Results for point defects in crystals that contain indium (substitution energy and distance to the site's neighbours)

Here are 6 point defects in crystals that contain indium. For each I give the substitution energy and distance to the site's neighbours as I calculated them at the MACE-MPA-0 level with MACE.

| crystal | crystal structure | defect | substitution energy (eV) | mean distance to neighbours (Å) |
|---|---|---|---|---|
| SrAl2InAs | P3m1 | Sb-doped, cell of 30 atoms | 0.5 | 2.88 |
| Sc2Al3InN6 | P31m | O-doped, cell of 36 atoms | -2.0 | 2.12 |
| Al5InSb6 | C222 | Hg-doped, cell of 24 atoms | 0.6 | 2.82 |
| GaInTe2 | – | Zn-doped, sheet, cell of 36 atoms | 0.3 | 2.72 |
| Al2GaIn2N5 | R3m | Ge-doped, cell of 30 atoms | -1.1 | 1.89 |
| GaInSe2 | – | Zn-doped, sheet, cell of 32 atoms | 0.1 | 2.52 |

Of all the crystals here, Hg-doped Al5InSb6 has the highest substitution energy, 0.6 eV, and O-doped Sc2Al3InN6 the lowest substitution energy, -2.0 eV. I see a general trend: a higher substitution energy usually comes with a larger distance to the site's neighbours. An exception I noticed is Hg-doped Al5InSb6: its substitution energy of 0.6 eV is above the 0.5 eV of Sb-doped SrAl2InAs, but its distance to the site's neighbours, 2.82 Å, is smaller than the 2.88 Å I get for Sb-doped SrAl2InAs.